Table of surface energy and band gap for films with (11-20) faces

The table below lists surface energy and band gap for 15 films with (11-20) faces. All values were calculated at the PBE level with GPAW.

\begin{tabular}{lrrrr}
\hline
crystal & crystal structure & film & surface energy (J/m²) & band gap (eV) \\
\hline
CoRh(11-20) & R-3m & 5.3 Å & 2.186 & 0.0 \\
TaC(11-20) & P6\_3mc & 3.4 Å & 2.139 & 0.0 \\
TaAl(11-20) & R-3m & 7.3 Å & 1.908 & 0.0 \\
NbVN2(11-20) & P3m1 & 9.3 Å & 1.387 & 0.0 \\
Al3CoNiAg(11-20) & P3m1 & 4.2 Å & 1.282 & 0.0 \\
Si6SnPb(11-20) & R3m & 8.2 Å & 0.708 & 0.0 \\
CoAuAs2(11-20) & P-3m1 & 3.8 Å & 0.389 & 0.0 \\
MgTe(11-20) & wurtzite & 6.9 Å & 0.305 & 2.7 \\
GeTe(11-20) & R3m & 16.9 Å & 0.254 & 0.7 \\
YAgF4(11-20) & R-3m & 4.0 Å & 0.229 & 2.9 \\
AgInTe2(11-20) & R3m & 7.0 Å & 0.202 & 0.5 \\
GaAuTe2(11-20) & R3m & 6.8 Å & 0.154 & 0.3 \\
NaAuTe(11-20) & P6\_3/mmc & 9.4 Å & 0.137 & 2.0 \\
HgCdTe2(11-20) & P3m1 & 11.7 Å & 0.131 & 0.9 \\
Sn2SeS(11-20) & R-3m & 4.2 Å & 0.097 & 1.3 \\
\hline
\end{tabular}

In general, the band gap is smaller where the surface energy is higher. The relation is a tendency, not a rule. A counterexample is MgTe(11-20) against GaAuTe2(11-20): its surface energy is higher (0.305 J/m² against 0.154 J/m²), but its band gap of 2.7 eV is larger than the 0.3 eV of GaAuTe2(11-20). A further exception is YAgF4(11-20). Its surface energy is higher than that of HgCdTe2(11-20) (0.229 J/m² against 0.131 J/m²), yet its band gap is larger (2.9 eV against 0.9 eV). The 6 crystals that contain tellurium have a mean surface energy of 0.197 J/m². For the others the mean is 1.147 J/m².